# Films with (010) faces: calculated work function and density of states near the Fermi level

The table below lists 12 films with (010) faces together with their work function and density of states near the Fermi level, all of which were calculated with PW91 in Quantum ESPRESSO. It should be kept in mind that the geometries come from a prior relaxation with PBEsol.

| crystal | crystal structure | film | work function (eV) | DOS within 0.2 eV of the Fermi level (states/eV per atom) |
|---|---|---|---|---|
| Zr4CN(010) | Cmmm | 15.3 Å | 3.2 | 0.683 |
| HfTiSi2(010) | – | 8 Å, Hf at the surface | 3.6 | 0.682 |
| TiSi(010) | – | 8 Å, Ti at the surface | 3.6 | 0.847 |
| ZrTiSi2(010) | P2_1/m | 7.4 Å | 3.7 | 0.587 |
| ZrSi(010) | Pnma | 3.8 Å | 3.9 | 0.612 |
| TiTaSi2(010) | – | 8 Å, Ta at the surface | 4.0 | 0.680 |
| Ti2SiGe(010) | C2/m | 7.3 Å | 4.0 | 0.750 |
| NiPdSi2(010) | – | 12 Å, Pd at the surface | 4.3 | 0.452 |
| TiVSi4(010) | Amm2 | 6.9 Å | 4.5 | 0.530 |
| NiCu5(010) | – | 11 Å, Cu at the surface | 4.7 | 0.409 |
| Ni2PdPtSi4(010) | – | 12 Å, Pt at the surface | 4.7 | 0.478 |
| NiCu3Au2(010) | – | 11 Å, Au at the surface | 5.1 | 0.368 |

A general trend links the two properties, in that a larger work function usually comes with a lower density of states near the Fermi level. Compare Ti2SiGe(010) with ZrTiSi2(010): Ti2SiGe(010) has the larger work function, 4.0 eV against 3.7 eV, while its density of states near the Fermi level of 0.750 states/eV per atom is higher than the 0.587 states/eV per atom of ZrTiSi2(010).